Calculated density of states near the Fermi level, mean nearest-neighbour distance and density for crystals that contain ruthenium

This file covers 18 crystals that contain ruthenium. Their density of states near the Fermi level, mean nearest-neighbour distance and density are results of calculations with PBE in CP2K, not measured values. Unlike the other columns, the mean atomic mass is obtained from the formula alone.

```
crystal	DOS within 0.2 eV of the Fermi level (states/eV per atom)	mean atomic mass (u)	mean nearest-neighbour distance (Å)	density (g/cm³)
TiTa2Ru3 (P4/mmm)	0.90	118.8	2.71	12.77
CoRu5Mo2 (Amm2)	0.89	94.5	2.66	11.35
NbRu (WC type)	1.20	97.0	2.78	10.02
NiPd2RuGe2 (P-4m2)	0.81	86.3	2.47	9.60
TiNb2Ru3 (P4/mmm)	0.98	89.5	2.71	9.59
TiRuPb2O6 (I4/m)	0.59	65.9	2.14	8.66
TiPtRuSi2 (I-4m2)	0.54	80.0	2.46	8.64
TiAlRu2 (Heusler)	0.91	69.2	2.64	8.10
RuMoSi2Ge2 (Amm2)	0.56	66.4	2.65	7.62
Sc2Cu3Ru3C2 (P-4m2)	0.34	60.8	2.17	7.61
Al4CoRh2Ru (P4mm)	0.31	59.2	2.55	7.52
LaRuSi (P4/nmm)	0.71	89.4	2.67	6.79
CoIrRuSi6 (Imm2)	0.35	57.9	2.33	6.71
Al4NiCu2Ru (Pmmm)	0.36	49.3	2.56	6.24
BaSrRuO4 (I4mm)	0.58	55.7	2.20	6.18
RuGeSe4 (Cmmm)	0.90	81.6	2.52	5.89
CoNiRuSi6 (Imm2)	0.38	43.0	2.34	5.20
TiRuS4 (Cmmm)	0.62	46.2	2.36	4.11
```

Values of the density of states near the Fermi level lie between 0.31 states/eV per atom, for Al4CoRh2Ru, and 1.20 states/eV per atom, for NbRu. In general, a higher density of states near the Fermi level is accompanied by a higher mean atomic mass, with some exceptions. The tendency does not hold for TiRuS4 and Sc2Cu3Ru3C2. Although the density of states near the Fermi level of TiRuS4 is higher (0.62 states/eV per atom compared with 0.34 states/eV per atom), its mean atomic mass, 46.2 u, is lower than that of Sc2Cu3Ru3C2, 60.8 u. Averaged over the 4 crystals that contain cobalt, the density of states near the Fermi level is 0.48 states/eV per atom, while the remaining crystals average 0.71 states/eV per atom.